### Calculated maximum gap near the Fermi level and maximum atomic spin moment of point defects in crystals that contain oxygen

The table below lists the maximum gap near the Fermi level and maximum atomic spin moment of 10 point defects in crystals that contain oxygen, calculated with r2SCAN0 in VASP 6.6.1. The crystal structures used in these calculations had previously been relaxed with r2SCAN.

```
crystal     crystal structure                                      defect  max. gap near the Fermi level (eV)  max. spin moment of an atom (μB)
Cr2CoO4                spinel                Co vacancy, cell of 27 atoms                               3.317                               2.8
MgZnO2                    R3m                Mg vacancy, cell of 27 atoms                               2.231                               0.7
LaY2Sc3O9                  Cm                  Ca-doped, cell of 30 atoms                               3.329                               0.7
LaGaO3                   R-3c                Ga vacancy, cell of 29 atoms                               4.239                               0.4
LuScB2O6                  R-3                Lu vacancy, cell of 39 atoms                               5.343                               0.4
BeO                  wurtzite  middle pair of P dopants, cell of 32 atoms                               3.932                               0.4
ScAlO3                    R3c                  Sn-doped, cell of 40 atoms                               4.162                               0.3
LuScTa2O8                  P2  Ta vacancy (site 1 of 2), cell of 23 atoms                               3.187                               0.2
Li2TaSbO6                  R3                  Hf-doped, cell of 40 atoms                               4.916                               0.2
Li14P2N6O3                P-3                 N vacancy, cell of 24 atoms                               2.115                               0.1
```

No clear relation between maximum gap near the Fermi level and maximum atomic spin moment is apparent in this table.